### Crystals of space group P-4m2 that contain arsenic: calculated density and lattice parameter a

For 7 crystals of space group P-4m2 that contain arsenic, the density and lattice parameter a were calculated with SevenNet-l3i5+D3(BJ) in SevenNet and are given in the table. The mean atomic mass follows from the chemical formula alone.

```
crystal  density (g/cm³)  mean atomic mass (u)  a (Å)
GaInAs2             5.40                  83.6  4.168
Al2AsP              3.11                  40.0  3.924
In2SbAs             5.58                 106.6  4.454
AlInAs2             4.73                  72.9  4.171
In2AsP              5.15                  83.9  4.237
Ga2SbAs             5.46                  84.0  4.163
Ga2AsP              4.76                  61.3  3.922
```

Crystals with a higher mean atomic mass tend to have a larger lattice parameter a. Ga2SbAs and AlInAs2 are one exception to this tendency: Ga2SbAs has the higher mean atomic mass (84.0 u against 72.9 u), yet its lattice parameter a is smaller (4.163 Å against 4.171 Å). The largest lattice parameter a in the table belongs to In2SbAs, at 4.454 Å, and the smallest to Ga2AsP, at 3.922 Å.